## Comparing Debye temperature and formation energy among crystals that contain gallium

The table summarizes MACE-MPA-0+D3(BJ) results from MACE for the Debye temperature and formation energy of 12 crystals that contain gallium.

| crystal | elastic Debye temperature (K) | formation energy (eV/atom) |
|---|---|---|
| LiGa2AgSe4 (I-4) | 204 | -0.685 |
| GaAlSb2 (P-4m2) | 251 | -0.103 |
| Ga6AsP5 (Cm) | 373 | -0.399 |
| Al3Ga2InAs2P4 (P1) | 383 | -0.410 |
| Al4Ga2As3P3 (Pm) | 391 | -0.448 |
| LuGaO3 (R3c) | 419 | -2.969 |
| LuAlGa2O6 (Cm) | 451 | -2.766 |
| Al6GaP7 (Cm) | 495 | -0.558 |
| Ce2AlGaO6 (R-3) | 497 | -3.110 |
| ScZn2Ga3O8 (R-3m) | 533 | -2.249 |
| Ca2Al7GaO14 (P1) | 540 | -3.136 |
| Al2GaInO6 (R3) | 664 | -2.560 |

The highest Debye temperature in the table belongs to Al2GaInO6 (664 K), and the lowest to LiGa2AgSe4 (204 K). The formation energy and the Debye temperature tend to run counter to each other, with a higher formation energy generally accompanied by a lower Debye temperature. Al3Ga2InAs2P4 does not fit this tendency: its formation energy is higher than that of LiGa2AgSe4 (-0.410 eV/atom against -0.685 eV/atom), yet its Debye temperature is higher (383 K against 204 K). The 6 crystals that contain oxygen have a mean Debye temperature of 517 K, compared with 350 K for the rest.